## Crystals of three elements: maximum atomic spin moment and volume per atom

The table below lists the maximum atomic spin moment and volume per atom of 17 crystals of three elements, all calculated with PBE+U in VASP.

```json
[
  {"crystal": "TiFeO3", "structure": "R-3", "max. spin moment of an atom (μB)": 3.74, "volume per atom (Å³)": 10.9},
  {"crystal": "Eu5Ni2B6", "structure": "R-3m", "max. spin moment of an atom (μB)": 6.91, "volume per atom (Å³)": 17.3},
  {"crystal": "Gd6Pt13Ge4", "structure": "Im-3m", "max. spin moment of an atom (μB)": 6.90, "volume per atom (Å³)": 19.3},
  {"crystal": "Fe2Si2O7", "structure": "C2/c", "max. spin moment of an atom (μB)": 4.31, "volume per atom (Å³)": 11.8},
  {"crystal": "CaNi2O4", "structure": "P2/c", "max. spin moment of an atom (μB)": 1.18, "volume per atom (Å³)": 11.5},
  {"crystal": "EuCu4P12", "structure": "Im-3", "max. spin moment of an atom (μB)": 6.73, "volume per atom (Å³)": 16.2},
  {"crystal": "BaGd2Te4", "structure": "Pnma", "max. spin moment of an atom (μB)": 6.89, "volume per atom (Å³)": 36.9},
  {"crystal": "NiCu4F7", "structure": "F-43m", "max. spin moment of an atom (μB)": 1.83, "volume per atom (Å³)": 15.0},
  {"crystal": "Eu2Al3Co14", "structure": "R-3m", "max. spin moment of an atom (μB)": 6.71, "volume per atom (Å³)": 13.4},
  {"crystal": "Mn2CO4", "structure": "Fddd", "max. spin moment of an atom (μB)": 4.60, "volume per atom (Å³)": 10.1},
  {"crystal": "Eu2Mn5Al12", "structure": "R-3m", "max. spin moment of an atom (μB)": 6.70, "volume per atom (Å³)": 16.8},
  {"crystal": "VAg5O4", "structure": "Pmn2_1", "max. spin moment of an atom (μB)": 0.00, "volume per atom (Å³)": 16.2},
  {"crystal": "Fe11CuO17", "structure": "Cm", "max. spin moment of an atom (μB)": 4.26, "volume per atom (Å³)": 13.2},
  {"crystal": "EuAl9Ni3", "structure": "R32", "max. spin moment of an atom (μB)": 6.68, "volume per atom (Å³)": 16.6},
  {"crystal": "Tl2Fe2F7", "structure": "Imma", "max. spin moment of an atom (μB)": 4.41, "volume per atom (Å³)": 16.4},
  {"crystal": "Mn4Bi2O9", "structure": "Pbam", "max. spin moment of an atom (μB)": 4.23, "volume per atom (Å³)": 14.2},
  {"crystal": "Ba2EuBr6", "structure": "P4_2/mnm", "max. spin moment of an atom (μB)": 6.74, "volume per atom (Å³)": 44.4}
]
```

On the whole, the maximum atomic spin moment goes up with the volume per atom: where the volume per atom is larger, the maximum atomic spin moment tends to be larger too. Not every pair fits. VAg5O4 has a volume per atom of 16.2 Å³ and Mn2CO4 one of 10.1 Å³, so the volume per atom of VAg5O4 is larger, but the maximum atomic spin moment of VAg5O4 is smaller: 0.00 μB, compared with 4.60 μB for Mn2CO4. Likewise, NiCu4F7 has a larger volume per atom than Fe2Si2O7 (15.0 Å³ and 11.8 Å³, respectively), while its maximum atomic spin moment is smaller (1.83 μB against 4.31 μB). Of the crystals in the table, Eu5Ni2B6 has the largest maximum atomic spin moment, at 6.91 μB, and VAg5O4 has the smallest maximum atomic spin moment, at 0.00 μB.